This table holds band gap and mean nearest-neighbour distance of 17 sheets that contain indium, each computed with LDA using CP2K.

| crystal | form | band gap (eV) | mean nearest-neighbour distance (Å) |
|---|---|---|---|
| GaInSeS | single layer | 1.934 | 2.4735 |
| Ga5InS6 | single layer | 2.441 | 2.3266 |
| GaInTe2 | parallel, Te over a hollow | 0.787 | 2.6582 |
| AlGa2In3Se3S3 | single layer | 2.065 | 2.4623 |
| GaInSb2Te6 | single layer | 0.000 | 2.8519 |
| GaIn5S6 | single layer | 1.958 | 2.4358 |
| ScInTeSe2 | single layer | 0.158 | 2.7212 |
| InTe | turned 180°, Te over Te | 1.232 | 2.7814 |
| InCl3 | single layer | 3.862 | 2.5110 |
| Ga5InTe6 | single layer | 1.502 | 2.5526 |
| YInCl2 | turned 180°, Cl over In | 0.000 | 2.6977 |
| In2GeTe4 | 2 layers | 0.000 | 2.8711 |
| GaIn3Se4 | single layer | 1.614 | 2.5506 |
| Ga2InSb3Te9 | single layer | 0.000 | 2.8784 |
| GaInTeSe | 4 layers | 0.276 | 2.6046 |
| In12TeSe10S | single layer | 1.649 | 2.6122 |
| ZnIn2S4 | single layer | 0.000 | 2.4014 |

The 9 crystals that contain tellurium have a mean band gap of 0.623 eV. The others average 1.734 eV. Where the mean nearest-neighbour distance is larger, the band gap is smaller in most cases. The comparison between In12TeSe10S and ZnIn2S4 breaks the pattern. The mean nearest-neighbour distance is 2.6122 Å for In12TeSe10S and 2.4014 Å for ZnIn2S4, but the band gap of In12TeSe10S, 1.649 eV, is larger than the 0.000 eV found for ZnIn2S4.